# Single layers: effective hole mass, effective electron mass, electron affinity and ionisation energy

All values in the table were calculated with LDA using Quantum ESPRESSO. They cover the effective hole mass, effective electron mass, electron affinity and ionisation energy of 7 single layers.

| crystal | hole mass (mₑ) | electron mass (mₑ) | electron affinity (eV) | ionisation energy (eV) |
|---|---|---|---|---|
| PbBrF | 0.841 | 0.417 | 4.308 | 7.179 |
| CdBr2 | 0.710 | 0.327 | 4.001 | 7.235 |
| MoS2 | 0.565 | 0.450 | 4.291 | 6.163 |
| Sn2Se3S | 0.362 | 0.306 | 5.562 | 6.219 |
| SiS2 | 0.318 | 0.259 | 5.287 | 6.540 |
| Sb2Te2Se | 0.293 | 0.096 | 4.493 | 5.084 |
| Zr2Se3S | 0.158 | 0.309 | 5.498 | 5.795 |

Where the effective hole mass is larger, the effective electron mass is usually larger too. Compare SiS2 and Zr2Se3S: effective hole mass 0.318 mₑ and 0.158 mₑ, effective electron mass 0.259 mₑ and 0.309 mₑ. Despite the larger effective hole mass, SiS2 has the smaller effective electron mass.